For 18 crystals with the zinc-blende structure, the table gives the lattice parameter a and bulk modulus as calculated with PET-MAD-S 1.6+D3(BJ) in UPET. The mean atomic mass is fixed by the formula and needs no calculation.

```
crystal  mean atomic mass (u)   a (Å)  bulk modulus (GPa)
HgTe                   164.09  6.5355               40.69
HgSe                   139.78  6.1648               48.24
CdTe                   120.00  6.5115               39.80
HgS                    116.33  5.9031               56.51
ZnTe                    96.49  6.0722               50.05
GaSb                    95.74  6.1030               51.31
CdSe                    95.69  6.0997               50.42
AlSb                    74.37  6.1524               52.20
InP                     72.90  5.8753               66.51
ZnSe                    72.18  5.6332               63.37
SnC                     65.36  5.0336              137.56
AlAs                    50.95  5.6533               70.16
GaP                     50.35  5.4211               80.94
ZnS                     48.72  5.3617               77.96
GeC                     42.32  4.5540              184.12
ZnO                     40.69  4.5368              149.98
AlP                     28.98  5.4503               82.09
SiC                     20.05  4.3426              207.70
```

The lattice parameter a and the bulk modulus run in opposite directions, with a larger lattice parameter a generally going with a lower bulk modulus. The tendency does not hold for AlSb and ZnTe. With a lattice parameter a of 6.1524 Å, AlSb exceeds ZnTe (6.0722 Å) in this respect, but its bulk modulus of 52.20 GPa is higher than that of ZnTe, which is 50.05 GPa. AlP and ZnS form a further counterexample. Although AlP has the larger lattice parameter a (5.4503 Å versus 5.3617 Å), it has a higher bulk modulus, with 82.09 GPa against 77.96 GPa for ZnS. Along ZnO 149.98 GPa, ZnS 77.96 GPa, ZnSe 63.37 GPa, ZnTe 50.05 GPa, one element descends its group and the bulk modulus falls with each step.